### Bulk modulus, formation energy and shear modulus of crystals that contain arsenic

The table below lists bulk modulus, formation energy and shear modulus for 12 crystals that contain arsenic. All values were calculated with PET-OMat-S in UPET.

| crystal | bulk modulus (GPa) | formation energy (eV/atom) | shear modulus (GPa) |
|---|---|---|---|
| KEuAu2As2 (P-3m1) | 41.18 | -0.693 | 20 |
| AlGaIn2Sb2As2 (P1) | 45.91 | -0.187 | 26 |
| In3AsP2 (P4mm) | 49.94 | -0.022 | 27 |
| Al3Ga3Sb4As2 (Pm) | 50.22 | -0.202 | 30 |
| Al5InSb4As2 (Cm) | 50.92 | -0.213 | 29 |
| Al7SbAs3P3 (P1) | 69.86 | -0.479 | 40 |
| Al3Ga2As3N2 (Cm) | 85.87 | -0.418 | 52 |
| In2WMoAs2 (C2/m) | 97.72 | 0.278 | 50 |
| Al2B2AsP3 (Amm2) | 106.08 | -0.201 | 68 |
| RuSbAs (Pmn2_1) | 127.06 | -0.263 | 78 |
| Ru3OsAs8 (C2/m) | 155.64 | -0.318 | 101 |
| Fe6GeAs (R-3m) | 160.14 | -0.072 | 67 |

Crystals with a higher shear modulus mostly have a higher bulk modulus as well. It is a tendency, not a strict rule. RuSbAs and Fe6GeAs go against this. RuSbAs has the higher shear modulus, 78 GPa against 67 GPa. Yet its bulk modulus is lower, 127.06 GPa against 160.14 GPa. The 4 crystals that contain indium have a mean bulk modulus of 61.12 GPa. The others average 99.51 GPa.